**Crystals of space group I-4 and their calculated mean nearest-neighbour distance, longitudinal speed of sound, formation energy and Young's modulus**

For 14 crystals of space group I-4, we calculated the mean nearest-neighbour distance, longitudinal speed of sound, formation energy and Young's modulus with PBEsol, using GPAW 26.7.0. The results are collected in the table below.

| crystal | mean nearest-neighbour distance (Å) | longitudinal speed of sound (km/s) | formation energy (eV/atom) | Young's modulus (GPa) |
|---|---|---|---|---|
| BaSrMo2O8 | 1.913 | 4.644 | −2.588 | 75.7 |
| BPO4 | 1.480 | 7.032 | −2.349 | 131.8 |
| SrMo2PbO8 | 1.903 | 4.391 | −2.226 | 78.6 |
| AlAsO4 | 1.711 | 4.017 | −1.947 | 41.0 |
| WMoPb2O8 | 1.914 | 3.760 | −1.890 | 69.8 |
| BAsO4 | 1.513 | 5.484 | −1.713 | 98.4 |
| BSbO4 | 1.542 | 3.956 | −1.678 | 54.5 |
| NaSrLiGeS4 | 2.421 | 4.394 | −1.237 | 37.9 |
| NaGa2AgSe4 | 2.495 | 3.591 | −0.601 | 31.4 |
| NaLiGa2Te4 | 2.692 | 2.880 | −0.544 | 21.1 |
| LiZnPSe4 | 2.300 | 3.174 | −0.480 | 30.0 |
| Cd2SiGeP4 | 2.338 | 5.490 | −0.158 | 100.0 |
| ZnCdSn2Sb4 | 2.695 | 3.571 | −0.006 | 54.5 |
| In4SeC2S | 2.289 | 4.749 | 0.168 | 95.9 |

The longitudinal speed of sound and the Young's modulus broadly rise together: a higher longitudinal speed of sound usually goes with a higher Young's modulus. Compared with WMoPb2O8, NaSrLiGeS4 has a higher longitudinal speed of sound (4.394 km/s versus 3.760 km/s) but a Young's modulus that is lower (37.9 GPa versus 69.8 GPa), contrary to the general tendency.